We ran PBE0 in the unnamed plane-wave code on 15 crystals of two elements. What came out is the band gaps you see in the table. The mean atomic mass is here for reference. It's fixed by the formula, not computed.

```
crystal               band gap (eV)  mean atomic mass (u)
HgBr (I4/mmm)                   3.4                140.25
InSb (zinc blende)              0.9                118.29
PbO (zinc blende)               1.7                111.60
ZnTe (zinc blende)              2.8                 96.49
HgF2 (fluorite)                 3.6                 79.53
MgBr2 (CdI2 type)               6.2                 61.37
CdCl2 (R-3m)                    5.5                 61.10
BaF2 (fluorite)                 9.5                 58.44
Na2Te (antifluorite)            3.5                 57.86
KCl (zinc blende)               6.8                 37.27
ZnF2 (rutile)                   6.9                 34.46
AlCl3 (C2/m)                    7.7                 33.33
SiF4 (I-43m)                   11.1                 20.82
Al2O3 (R3m)                     6.8                 20.39
BN (Fmm2)                       6.2                 12.41
```

For the band gap, the two ends are SiF4 at 11.1 eV and InSb at 0.9 eV. Now compare the band gap with the mean atomic mass. A larger band gap mostly comes with a lower mean atomic mass. But look at BaF2 and BN. BaF2 has the larger band gap, 9.5 eV against 6.2 eV. Yet its mean atomic mass is higher: 58.44 u against 12.41 u. Put MgBr2 and Na2Te side by side as well. Band gap: 6.2 eV for MgBr2, 3.5 eV for Na2Te. So MgBr2 is the one with the larger band gap. Mean atomic mass: 61.37 u for MgBr2, 57.86 u for Na2Te. Here the mean atomic mass of MgBr2 is the higher one. Mean band gap: 7.8 eV for the 4 crystals that contain fluorine, 4.7 eV for the others.